### Effective hole mass and mean nearest-neighbour distance of crystals of space group P-1

Using VASP 6.6.1 with PBE, we calculated the effective hole mass and mean nearest-neighbour distance of 15 crystals of space group P-1. The table summarises these values.

| crystal | hole mass (mₑ) | mean nearest-neighbour distance (Å) |
|---|---|---|
| ZrHfTi2O8 | 2.85 | 1.9872 |
| BiSbAs2O10 | 2.51 | 1.8010 |
| Rb3AgAu2C6N6 | 2.12 | 1.6232 |
| Bi3AsO7 | 1.92 | 2.0078 |
| HfNF | 1.71 | 2.0693 |
| HfSiGe2O8 | 1.57 | 1.8652 |
| Bi3PO7 | 1.57 | 1.9274 |
| LuGaAg2O4 | 1.38 | 2.0756 |
| ScAl2Ga2N5 | 0.69 | 2.0579 |
| Ca8SbAsP2I4 | 0.62 | 3.0109 |
| Sc8AlInN10 | 0.47 | 2.2024 |
| YSc4Al4InN10 | 0.42 | 2.1253 |
| YSc8InN10 | 0.41 | 2.2296 |
| Sc8AlGaN10 | 0.41 | 2.1976 |
| CsRbLu2Se4 | 0.41 | 3.0101 |

There is a general tendency for the effective hole mass to be smaller in crystals whose mean nearest-neighbour distance is larger. Not every pair follows this. Although Ca8SbAsP2I4 has a larger mean nearest-neighbour distance than Sc8AlGaN10 (3.0109 Å against 2.1976 Å), its effective hole mass is larger (0.62 mₑ against 0.41 mₑ). HfNF and ScAl2Ga2N5 have nearly the same mean nearest-neighbour distance (2.0693 Å and 2.0579 Å), yet their values of effective hole mass differ clearly: 1.71 mₑ against 0.69 mₑ.